## Computed density, volume per atom and formation energy of crystals that contain silver

The table lists 11 crystals that contain silver. For each, the density, volume per atom and formation energy come from PET-OMat-S calculations run in UPET 0.3.1.

```
crystal            density (g/cm³)  volume per atom (Å³)  formation energy (eV/atom)
Ag3AsS3 (R3c)                5.161                  22.7                     −0.1088
AgCl (CsCl type)             5.911                  20.1                     −0.4279
Y2GaAg (P4/mmm)              6.265                  23.6                     −0.4819
DyAgS2 (R-3m)                6.441                  21.6                     −1.2931
Al3NiAg3 (Cm)                7.084                  15.5                     −0.1863
Nb5Ag3 (C2/m)                8.991                  18.2                      0.3049
AgMo4 (Fmmm)                10.115                  16.1                      0.1945
Ag2Au (CdI2 type)           12.814                  17.8                     −0.0365
Cu3AgPt2 (P3m1)             13.438                  14.2                     −0.0724
AgAu (P3m1)                 14.173                  17.9                     −0.0329
AgRe (CsCl type)            15.461                  15.8                      1.2042
```

Crystals with a higher density mostly have a higher formation energy as well, though not without exceptions. An exception is DyAgS2: its density is higher than that of Ag3AsS3 (6.441 g/cm³ against 5.161 g/cm³), yet its formation energy is lower (−1.2931 eV/atom against −0.1088 eV/atom). The density is highest for AgRe (15.461 g/cm³) and lowest for Ag3AsS3 (5.161 g/cm³).